The table lists 9 films with (110) faces together with their band gap and ionisation energy, as calculated with LDA in SIESTA.

```
crystal         crystal structure                     film  band gap (eV)  ionisation energy (eV)
InN(110)              zinc blende                    5.3 Å           0.64                   5.376
MgGeAs2(110)                I-42d                    8.4 Å           0.80                   5.248
CaH2(110)                fluorite                    5.7 Å           1.09                   2.981
Si(110)                   diamond          7.7 Å, H-capped           1.12                   4.866
Rb2Ag5Br7(110)                  –  14 Å, Rb at the surface           1.25                   1.946
MgZnO2(110)                P4/mmm                    6.4 Å           1.52                   4.593
SiC(110)              zinc blende          7.7 Å, H-capped           1.97                   5.284
SnC(110)              zinc blende          7.1 Å, H-capped           2.15                   4.668
CsRb2I3(110)                    –  10 Å, Rb at the surface           3.00                   4.950
```

Across these crystals, the ionisation energy does not follow the band gap in any obvious direction. The band gap ranges from 0.64 eV for InN(110) up to 3.00 eV for CsRb2I3(110).